For 7 crystals of space group P4mm that contain phosphorus, the mean nearest-neighbour distance and density of states near the Fermi level were calculated with PBE using VASP 6.6.1, and the values are given below.

| crystal | mean nearest-neighbour distance (Å) | DOS within 0.2 eV of the Fermi level (states/eV per atom) |
|---|---|---|
| MgZn2SbP | 2.68 | 0.29 |
| BaPd2AsP | 2.66 | 0.31 |
| ScB5P | 1.83 | 0.31 |
| Zn2GeSbP | 2.69 | 0.33 |
| Zn2SnSbP | 2.72 | 0.33 |
| Zn2PbSbP | 2.72 | 0.37 |
| Sr2Pd4SbAs2P | 2.70 | 0.44 |

Crystals with a larger mean nearest-neighbour distance tend to have a higher density of states near the Fermi level as well. Against the trend, a larger mean nearest-neighbour distance is found for MgZn2SbP than for ScB5P (2.68 Å and 1.83 Å), whereas the density of states near the Fermi level of MgZn2SbP is lower: 0.29 states/eV per atom, compared with 0.31 states/eV per atom.